**Formation energy and density of states near the Fermi level of crystals that contain aluminium**

Below are formation energy and density of states near the Fermi level of 12 crystals that contain aluminium. None of the values is measured. They were computed in Quantum ESPRESSO 7.5 with AM05. The mean atomic mass is not a calculated result. It follows from the formula.

```
crystal             formation energy (eV/atom)  mean atomic mass (u)  DOS within 0.2 eV of the Fermi level (states/eV per atom)
NbAlRu2 (Heusler)                      −0.6263                    81                                                      0.082
Al2CuPt (P-3m1)                        −0.4132                    78                                                      0.396
Al3Rh (R-3m)                           −0.3983                    46                                                      0.450
Al2CuPd (P-3m1)                        −0.2803                    56                                                      0.448
NbMn2Al (Heusler)                      −0.2657                    57                                                      0.778
TiAl2Ag (P-6m2)                        −0.2399                    52                                                      0.474
Al3Ni (R-3m)                           −0.2210                    35                                                      0.287
Al2CuAu (P-3m1)                        −0.1781                    79                                                      0.384
AlCu3 (Pm-3n)                          −0.1487                    54                                                      0.263
ZnAl3 (Cu3Au type)                      0.0245                    37                                                      0.360
Al2CuAg (P-3m1)                         0.0386                    56                                                      0.385
NbAlW2 (Heusler)                        0.1516                   122                                                      0.864
```

The density of states near the Fermi level spans from 0.082 states/eV per atom for NbAlRu2 to 0.864 states/eV per atom for NbAlW2. In this set, the density of states near the Fermi level does not follow the mean atomic mass in any clear way. A mean density of states near the Fermi level of 0.575 states/eV per atom holds for the 3 crystals that contain niobium. The remaining ones average 0.383 states/eV per atom.